Here we collect calculated distance to the site's neighbours and change in volume per atom for 9 point defects in crystals that contain tellurium. The calculations used PET-OMat-S and were run in UPET.

```
crystal	crystal structure	defect	mean distance to neighbours (Å)	change in volume (%)
GePbTeS	R3m	14.3% As	2.603	-1.936
CdTe	zinc blende	12.5% Si	2.635	-3.297
AlCd2AgTe4	Amm2	12.5% Fe	2.669	-1.576
HgTe	zinc blende	25% Sb	2.790	-1.396
Mg4TeS3	Pm	Br-doped, cell of 32 atoms	2.817	-0.440
MgZnTe2	P3m1	11.1% In, −0.8% biaxial strain in the (0001) plane	2.847	0.984
Ge2TeSe	Cm	12.5% As	2.852	-1.704
Mg3MnTe4	P-4m2	Sb-doped, cell of 32 atoms	3.032	1.870
Ge2SnTe2Se	Cm	Bi-doped, cell of 24 atoms	3.094	0.189
```

The change in volume per atom and the distance to the site's neighbours tend to go together in this table: a larger change in volume per atom usually comes with a larger distance to the site's neighbours. HgTe with 25% Sb and Ge2TeSe with 12.5% As go against this trend. HgTe with 25% Sb has the larger change in volume per atom of the two (-1.396 % against -1.704 %), yet its distance to the site's neighbours (2.790 Å) is smaller than that of Ge2TeSe with 12.5% As (2.852 Å).